### The mean nearest-neighbour distance, estimated Vickers hardness and linear thermal expansion coefficient at 300 K of crystals that contain arsenic

Calculations with PET-OMAD-S in UPET provided the mean nearest-neighbour distance, estimated Vickers hardness and linear thermal expansion coefficient at 300 K of 8 crystals that contain arsenic, which are listed in the table below.

<table>
<tr><th>crystal</th><th>structure</th><th>mean nearest-neighbour distance (Å)</th><th>estimated Vickers hardness (GPa)</th><th>linear thermal expansion at 300 K (×10⁻⁶/K)</th></tr>
<tr><td>Al3AsP2</td><td>Imm2</td><td>2.3808</td><td>6</td><td>3.1</td></tr>
<tr><td>Al2AsP</td><td>I-42d</td><td>2.3937</td><td>6</td><td>3.1</td></tr>
<tr><td>In2AsP</td><td>I-42d</td><td>2.5713</td><td>4</td><td>3.8</td></tr>
<tr><td>Al4SbAs2P</td><td>R3m</td><td>2.4516</td><td>5</td><td>4.8</td></tr>
<tr><td>GaInAs2</td><td>P-4m2</td><td>2.5144</td><td>4</td><td>5.3</td></tr>
<tr><td>GaIn3As3P</td><td>R3m</td><td>2.5472</td><td>4</td><td>6.0</td></tr>
<tr><td>In4SbAs3</td><td>I-42m</td><td>2.6614</td><td>4</td><td>6.6</td></tr>
<tr><td>Ga2AsP</td><td>P3m1</td><td>2.3817</td><td>6</td><td>6.6</td></tr>
</table>

Among these crystals, In4SbAs3 has the largest mean nearest-neighbour distance, at 2.6614 Å, and Al3AsP2 the smallest, at 2.3808 Å. The table shows a tendency for the mean nearest-neighbour distance to be smaller in crystals whose estimated Vickers hardness is higher.